## Worked example: substitution energy, distance to the site's neighbours and change in volume per atom of point defects in crystals that contain oxygen

The table below lists the calculated substitution energy, distance to the site's neighbours and change in volume per atom of 12 point defects in crystals that contain oxygen, obtained with PBEsol in VASP.

\begin{tabular}{lrrrrr}
\hline
crystal & crystal structure & defect & substitution energy (eV) & mean distance to neighbours (Å) & change in volume (\%) \\
\hline
ZnO & wurtzite & Be-doped, cell of 36 atoms & -2.2 & 1.7018 & -2.821 \\
MgZn2O3 & P3m1 & Ga-doped, cell of 36 atoms & -0.1 & 1.8923 & 0.688 \\
CdSb2O6 & P-31m & Mo-doped, cell of 27 atoms & -0.9 & 1.9595 & -0.242 \\
ZnCdO2 & P3m1 & N-doped, cell of 32 atoms & 4.4 & 1.9694 & -0.209 \\
Mg3Zn3Se5O & R3 & Cu-doped, cell of 24 atoms & 3.3 & 2.0542 & -1.762 \\
LiIO3 & P6\_3 & Co-doped, cell of 30 atoms & 4.1 & 2.0656 & 0.246 \\
Mg3B2O6 & Pnnm & Cu-doped, cell of 44 atoms & 5.1 & 2.1104 & 0.035 \\
Mg4ZnO5 & R-3m & Ga-doped, cell of 40 atoms & 1.4 & 2.1391 & 1.313 \\
ScAuO2 & R-3m & Sn-doped, cell of 28 atoms & 6.4 & 2.2029 & 2.213 \\
ZrO2 & Pca2\_1 & In-doped, cell of 24 atoms & 7.8 & 2.2316 & 1.232 \\
MgZnO2 & C2/m & Cl-doped, cell of 32 atoms & 4.8 & 2.4014 & 6.166 \\
LiH2BrO & Cmcm & I-doped, cell of 40 atoms & 0.7 & 2.4117 & 2.700 \\
\hline
\end{tabular}

As a rule, though not without exceptions, a larger distance to the site's neighbours goes together with a larger change in volume per atom in this table. Compare Cu-doped Mg3Zn3Se5O with Ga-doped MgZn2O3. With 2.0542 Å against 1.8923 Å, Cu-doped Mg3Zn3Se5O has the larger distance to the site's neighbours, and still its change in volume per atom is smaller: -1.762 % against 0.688 %. Reading down the column, I-doped LiH2BrO has the largest distance to the site's neighbours, 2.4117 Å, and Be-doped ZnO the smallest, 1.7018 Å.

Defect energies are given for neutral defects, with atoms exchanged with the pure elements.